**The density of states near the Fermi level, band gap, formation energy and mean nearest-neighbour distance of crystals that contain sulfur**

The table lists the density of states near the Fermi level, band gap, formation energy and mean nearest-neighbour distance of 7 crystals that contain sulfur. All values were calculated with r2SCAN in VASP 6.6.1.

```
crystal,structure,DOS within 0.2 eV of the Fermi level (states/eV per atom),band gap (eV),formation energy (eV/atom),mean nearest-neighbour distance (Å)
Pd4S,P-42_1c,0.51,0.0,-0.2234,2.3433
TaS,NiAs type,0.58,0.0,-0.7783,2.5163
RuS2,rutile,0.35,0.0,-0.3795,2.3203
NiCu3Se2S2,Cmm2,0.74,0.0,-0.2207,2.2563
Cd3SnTe2S2,P4/mmm,0.14,0.0,-0.4181,2.8579
TaS,WC type,0.58,0.0,-0.7875,2.5144
WS3,ReO3 type,0.61,0.0,-0.0268,2.3285
```

Of all entries, the formation energy of WS3 is highest (-0.0268 eV/atom). That of TaS (WC type) is lowest (-0.7875 eV/atom). The formation energy and the mean nearest-neighbour distance tend to move in opposite directions. A higher formation energy is mostly found with a smaller mean nearest-neighbour distance. Cd3SnTe2S2 is an exception. Its formation energy is higher than that of TaS (WC type) (-0.4181 eV/atom against -0.7875 eV/atom). Yet its mean nearest-neighbour distance, 2.8579 Å, is larger than that of TaS (WC type), 2.5144 Å.